Computed band gaps for crystals of four elements

We calculate band gaps for 10 crystals of four elements with PBEsol+D3(BJ), running Quantum ESPRESSO 7.5, and list the results below. The structures come from an earlier relaxation with PBE, a different method from the one used here. The mean atomic mass follows from the formula of each crystal and is no output of the calculations.

```
crystal	mean atomic mass (u)	band gap (eV)
Mg2ZnCdSe4 (P-42m)	67.79	1.4
LiGaSeS (P3m1)	46.92	0.8
Ba4Cu2Se3O3 (Cm)	80.11	0.3
SrCu2P2O6 (I4/mcm)	33.88	0.0
Ba4Cu2S3O3 (Cm)	68.38	0.2
KSbN2O8 (R-3)	26.41	2.2
Ga8Sb3As3P2 (P3m1)	75.61	0.0
MgAlInO4 (R3m)	32.87	2.4
In2CuAgSe4 (I-42m)	89.62	0.0
In2CuAgSe4 (I-4)	89.62	0.0
```

Mg2ZnCdSe4 matches Ba4Cu2S3O3 closely in mean atomic mass (67.79 u against 68.38 u) but not in band gap, where it has 1.4 eV against 0.2 eV. The mean atomic mass and the band gap tend to move in opposite directions: a higher mean atomic mass usually comes with a smaller band gap. Ba4Cu2Se3O3 and SrCu2P2O6 do not fit the tendency. With the higher mean atomic mass (80.11 u against 33.88 u), Ba4Cu2Se3O3 still has the larger band gap (0.3 eV against 0.0 eV). For the 5 entries that contain copper, the mean band gap comes to 0.1 eV. The other entries give 1.4 eV.